Listed below are the distance to the site's neighbours, change in volume per atom and density of states near the Fermi level of 7 hydrogen-doped crystals. All values were calculated at the PBEsol level, with the unnamed code used throughout.

| crystal | crystal structure | defect | mean distance to neighbours (Å) | change in volume (%) | DOS within 0.4 eV of the Fermi level (states/eV per atom) |
|---|---|---|---|---|---|
| LiMg6MnO8 | P4/mmm | H-doped, cell of 32 atoms | 2.1907 | 1.43 | 0.08 |
| TaNbN2 | P-6 | H-doped, cell of 36 atoms | 2.1249 | -0.30 | 0.19 |
| LiTi2O4 | Imm2 | H-doped, cell of 35 atoms | 2.0608 | -0.06 | 0.26 |
| TiIrO4 | Cmmm | H-doped, cell of 24 atoms | 1.9284 | -0.59 | 0.31 |
| WN | WC type | H-doped, cell of 36 atoms | 2.1766 | -0.41 | 0.45 |
| CsOs2O6 | Fd-3m | H-doped, cell of 36 atoms | 1.8772 | -0.44 | 0.54 |
| Mn2Co2N | Cmmm | H-doped, cell of 25 atoms | 1.8730 | -1.09 | 0.85 |

Among the crystals listed, the distance to the site's neighbours is largest for H-doped LiMg6MnO8, at 2.1907 Å, and smallest for H-doped Mn2Co2N, at 1.8730 Å. A larger change in volume per atom is, in most cases, accompanied by a larger distance to the site's neighbours. Not every pair fits. For H-doped LiTi2O4 the change in volume per atom is -0.06 % and the distance to the site's neighbours is 2.0608 Å. For H-doped WN they are -0.41 % and 2.1766 Å. The distance to the site's neighbours of H-doped LiTi2O4 is smaller, although its change in volume per atom is larger.